**Density and volume per atom of crystals that contain zirconium: calculated values**

Using Quantum ESPRESSO 7.5 and PBE, we determined the density and volume per atom of 13 crystals that contain zirconium. The table summarizes these results.

```
crystal      structure  density (g/cm³)  volume per atom (Å³)
ZrSiO4            P321             2.45                 20.73
BaZr2PbO6       P4/mmm             6.94                 14.91
KLaZr2O6        P4/mmm             5.29                 14.34
Zr2TiPb3O9        Amm2             7.71                 14.30
ZrTi3N4           Cmmm             5.85                 10.31
NaLaZr2O6         Pmma             5.32                 13.74
Sc5ZrN6           C2/m             4.79                 11.56
Zr2Ni           I4/mcm             7.24                 18.43
Zr2HfNi3Sn3       Imm2             8.53                 19.31
ZrTiSi2         Pmn2_1             4.96                 16.35
ZrTa2Nb2WN6        P-6            10.75                 11.67
ZrHfTi2Se8          Pm             6.18                 22.32
ZrNbCN          P4/mmm             7.43                 11.74
```

- No clear relation between the volume per atom and the density was found in this table.
- Density is given by the mean atomic mass divided by the volume per atom. When the mass is in u and the volume in Å³, multiplication by 1.6605 yields the density in g/cm³.
- The volume per atom ranged from 10.31 Å³ for ZrTi3N4 to 22.32 Å³ for ZrHfTi2Se8.
- The crystals Sc5ZrN6 and ZrTa2Nb2WN6 had nearly the same volume per atom (11.56 Å³ and 11.67 Å³) but clearly different values of density (4.79 g/cm³ and 10.75 g/cm³).